Values of product of resistivity and mean free path, Drude plasma energy and heat capacity at 300 K for crystals that contain tungsten

Below are 9 crystals that contain tungsten with their product of resistivity and mean free path, Drude plasma energy and heat capacity at 300 K. The values come from calculations with PBEsol, run in Quantum ESPRESSO 7.5. The mean atomic mass needs no calculation. The formula alone fixes it.

\begin{tabular}{lrrrrr}
\hline
crystal & structure & resistivity × mean free path (×10⁻¹⁶ Ω m²) & Drude plasma energy (eV) & mean atomic mass (u) & isobaric heat capacity at 300 K (J/(K·mol of atoms)) \\
\hline
WSi2 & I4/mmm & 47.073 & 2.8 & 80 & 21.56 \\
WSiGe & I4mm & 42.982 & 2.8 & 95 & 22.84 \\
RuWGe2 & Heusler & 6.186 & 6.2 & 108 & 25.66 \\
TaW2 & I4/mmm & 9.552 & 6.9 & 183 & 24.12 \\
TaW2Mo & P4/mmm & 9.869 & 7.0 & 161 & 23.97 \\
NbW2 & I4/mmm & 9.174 & 7.2 & 154 & 23.84 \\
NbWMo2 & Heusler & 7.076 & 7.7 & 117 & 23.62 \\
WMo & CsCl type & 6.918 & 7.7 & 140 & 23.84 \\
TaNbW2 & P4/mmm & 6.675 & 8.2 & 160 & 24.25 \\
\hline
\end{tabular}

Where the heat capacity at 300 K is higher, the product of resistivity and mean free path is mostly smaller. Compare TaW2Mo and NbWMo2. The heat capacity at 300 K is higher for TaW2Mo (23.97 J/(K·mol of atoms)) than for NbWMo2 (23.62 J/(K·mol of atoms)). The product of resistivity and mean free path is larger for TaW2Mo (9.869 ×10⁻¹⁶ Ω m²) than for NbWMo2 (7.076 ×10⁻¹⁶ Ω m²). TaW2 against WMo is a further exception. For TaW2 the heat capacity at 300 K is 24.12 J/(K·mol of atoms), for WMo it is 23.84 J/(K·mol of atoms), so TaW2 has the higher heat capacity at 300 K. The product of resistivity and mean free path of TaW2 is 9.552 ×10⁻¹⁶ Ω m², which is larger than 6.918 ×10⁻¹⁶ Ω m².